**Results for maximum gap near the Fermi level and maximum atomic spin moment of point defects in crystals that contain arsenic**

The maximum gap near the Fermi level and maximum atomic spin moment of 13 point defects in crystals that contain arsenic have been calculated with HSEsol, using VASP 6.6.1. The results are collected in the following table. Before the values were calculated, the structures were relaxed with PBEsol.

| crystal | crystal structure | defect | max. gap near the Fermi level (eV) | max. spin moment of an atom (μB) |
|---|---|---|---|---|
| Al3Tl3SbAs2P3 | P31m | Tl vacancy (next to 3 P and 1 Sb), cell of 35 atoms | 0.3 | 0.319 |
| Al2AsP | P3m1 | Al vacancy (next to 1 As and 3 P), cell of 35 atoms | 1.7 | 0.248 |
| In6AsP5 | C222 | 10% Ge | 0.5 | 0.189 |
| MoAsBr | – | S-doped, sheet, cell of 36 atoms | 0.9 | 0.158 |
| SrCaAsI | Pmm2 | 12.5% Ag, +1% biaxial strain in the (001) plane | 1.0 | 0.131 |
| KNaMg2As2 | P4mm | K vacancy, cell of 23 atoms | 1.5 | 0.115 |
| Al2SbAs | P-4m2 | 5% Hg | 0.8 | 0.109 |
| CsY2AsC | P4mm | N-doped, cell of 30 atoms | 0.7 | 0.073 |
| AlAs | wurtzite | H interstitial, cell of 37 atoms | 2.0 | 0.065 |
| In2AsP | P3m1 | P vacancy, cell of 35 atoms | 0.7 | 0.046 |
| InAs | wurtzite | O-doped, −2% biaxial strain in the (0001) plane, cell of 36 atoms | 0.3 | 0.041 |
| K4ZnAs2 | R-3m | Li interstitial, cell of 29 atoms | 0.9 | 0.014 |
| GaInAs2 | R3m | Ga-on-As antisite (next to 1 Ga and 3 In), cell of 28 atoms | 0.4 | 0.000 |

The values show no evident connection between the maximum gap near the Fermi level and the maximum atomic spin moment. The mean maximum atomic spin moment is 0.201 μB for the 4 crystals that contain phosphorus and 0.078 μB for all others. For the Tl vacancy in Al3Tl3SbAs2P3 a maximum atomic spin moment of 0.319 μB was obtained, the largest in the set, and for the Ga-on-As antisite in GaInAs2 one of 0.000 μB, the smallest.